UPET 0.3.1 calculations with PET-MAD-S 1.6 supplied the density and mean nearest-neighbour distance of the 11 crystals of space group Pmm2 tabulated below.

```
crystal     density (g/cm³)  mean nearest-neighbour distance (Å)
ZrNbGe2O6             5.159                                2.012
K2TaNbO6              5.752                                2.086
MgGeSeC               4.302                                2.147
SrTaNO2               7.929                                2.156
NbWCN                11.677                                2.194
VMo3P4                6.801                                2.422
ZnCdSeS               5.013                                2.437
CaZr2PbS6             3.975                                2.524
KNaPbPN               3.991                                2.560
AlInSbAs              4.897                                2.585
HfTaNb2Si4            8.345                                2.606
```

The density ranges from 3.975 g/cm³ for CaZr2PbS6 to 11.677 g/cm³ for NbWCN. No clear relation between density and mean nearest-neighbour distance appears in this table. The 4 crystals that contain niobium have a mean density of 7.733 g/cm³. The others average 5.273 g/cm³.